We calculated the volume per atom and density of 10 crystals of three elements. The calculations used PET-MAD-S 1.6+D3(BJ) and were run in UPET. The calculations do not give the mean atomic mass. It is derived from the formula of each crystal.

| crystal | structure | mean atomic mass (u) | volume per atom (Å³) | density (g/cm³) |
|---|---|---|---|---|
| In2AsP | I-42d | 83.88 | 26.640 | 5.2 |
| WTeSe | C2/m | 130.14 | 23.207 | 9.3 |
| W4Se5S3 | Cm | 102.20 | 19.773 | 8.6 |
| KAuO2 | Cmcm | 67.02 | 18.572 | 6.0 |
| W3SeS5 | Cm | 87.87 | 18.284 | 8.0 |
| TaBiF8 | Cmmm | 54.19 | 13.197 | 6.8 |
| Sc3GaN4 | P-6m2 | 32.58 | 12.640 | 4.3 |
| ScAlN2 | P3m1 | 24.99 | 12.250 | 3.4 |
| Hf3GeO8 | C2/m | 61.34 | 11.608 | 8.8 |
| Sc2AlN3 | Immm | 26.49 | 10.217 | 4.3 |

At the top of the range in density is WTeSe, with 9.3 g/cm³. At the bottom is ScAlN2, with 3.4 g/cm³. The density and the mean atomic mass tend to rise together. A higher density usually comes with a higher mean atomic mass. An exception to the trend: TaBiF8 has a higher density than In2AsP (6.8 g/cm³ against 5.2 g/cm³), but a lower mean atomic mass (54.19 u against 83.88 u). In2AsP is less dense than TaBiF8, although its atoms are heavier. They take up more room. The volume per atom is 26.640 Å³ for In2AsP and 13.197 Å³ for TaBiF8. Hf3GeO8 and W3SeS5 form one more exception. The density is higher for Hf3GeO8 (8.8 g/cm³) than for W3SeS5 (8.0 g/cm³). The mean atomic mass, however, is lower for Hf3GeO8. It is 61.34 u, compared with 87.87 u for W3SeS5. The volume per atom of W3SeS5 is 18.284 Å³. For Hf3GeO8 it is 11.608 Å³. This larger volume makes W3SeS5 the less dense crystal, despite its heavier atoms.